# The maximum gap near the Fermi level, distance to the site's neighbours and change in volume per atom of point defects in crystals that contain arsenic

For 8 point defects in crystals that contain arsenic, the maximum gap near the Fermi level, distance to the site's neighbours and change in volume per atom come from calculations with PBEsol in VASP 6.6.1. The table collects them.

\begin{tabular}{lrrrrr}
\hline
crystal & crystal structure & defect & max. gap near the Fermi level (eV) & mean distance to neighbours (Å) & change in volume (\%) \\
\hline
Al5GaAs2P4 & Cm & Sb-doped, cell of 36 atoms & 1.286 & 2.5865 & 2.04 \\
Al3GaAsP3 & Cm & Mg-doped, −1\% biaxial strain in the (001) plane, cell of 32 atoms & 1.205 & 2.4914 & 0.74 \\
GaAl3As4 & Cm & Si-doped, cell of 32 atoms & 1.196 & 2.4007 & -0.54 \\
Al4SbAs2P & Pm & Te-doped, cell of 32 atoms & 0.997 & 2.7051 & 0.09 \\
Al4As3P & Amm2 & Ge-doped, cell of 32 atoms & 0.972 & 2.4664 & 1.00 \\
Al2SbAs & Pmn2\_1 & P-doped, cell of 32 atoms & 0.691 & 2.4104 & -0.73 \\
AlGa2SbAs2 & Cm & 8.33\% Ge & 0.484 & 2.4288 & -0.01 \\
AlGaSbAs & R3m & Si-doped, cell of 28 atoms & 0.326 & 2.4006 & -2.11 \\
\hline
\end{tabular}

Sb-doped Al5GaAs2P4 has the largest maximum gap near the Fermi level in the table, 1.286 eV. Si-doped AlGaSbAs has the smallest, 0.326 eV. As a tendency, the maximum gap near the Fermi level is larger in crystals whose change in volume per atom is larger. Ge-doped Al4As3P and Si-doped GaAl3As4 go against this. Ge-doped Al4As3P has a larger change in volume per atom (1.00 % against −0.54 %), yet its maximum gap near the Fermi level is smaller (0.972 eV against 1.196 eV). Of the crystals in the table, 4 contain antimony. They average 0.624 eV in maximum gap near the Fermi level. The remaining crystals average 1.165 eV.